Computed effective electron mass, density and minimum direct gap of crystals that contain antimony

Below are 12 crystals that contain antimony with their effective electron mass, density and minimum direct gap. Each value was calculated in CP2K 2026.2 with LDA.

```
crystal	structure	electron mass (mₑ)	density (g/cm³)	minimum direct gap (eV)
Sb2O3	Fd-3m	0.67	5.999	3.18
CuBiSbCl	P3m1	0.29	6.274	0.70
Al3SbAs2	Imm2	0.35	4.030	1.13
PbSb2O6	P-31m	0.40	7.050	2.02
B2SbAs	R3m	0.29	5.899	1.70
Al6SbAs5	P3m1	0.36	3.912	0.93
ZrCoSb	half-Heusler	1.73	8.433	1.76
Al4SbAs2P	P-42m	0.20	3.685	0.63
Sb4Se3S3	Pm	0.43	5.503	0.92
Sb2Te3	Pnma	0.17	6.498	0.42
Al4SbAs3	P3m1	0.15	3.969	0.68
Al2SbAs	P-4m2	0.16	4.121	0.81
```

- As a rule of thumb, a larger minimum direct gap comes with a larger effective electron mass in this table. Some crystals do not follow it.
- The trend does not hold for B2SbAs and Sb4Se3S3. Minimum direct gap: 1.70 eV for B2SbAs, 0.92 eV for Sb4Se3S3. Effective electron mass: 0.29 mₑ for B2SbAs, 0.43 mₑ for Sb4Se3S3. So B2SbAs has the larger minimum direct gap, but its effective electron mass is smaller.
- Among these crystals, the effective electron mass of ZrCoSb is largest, at 1.73 mₑ. The effective electron mass of Al4SbAs3 is smallest, at 0.15 mₑ.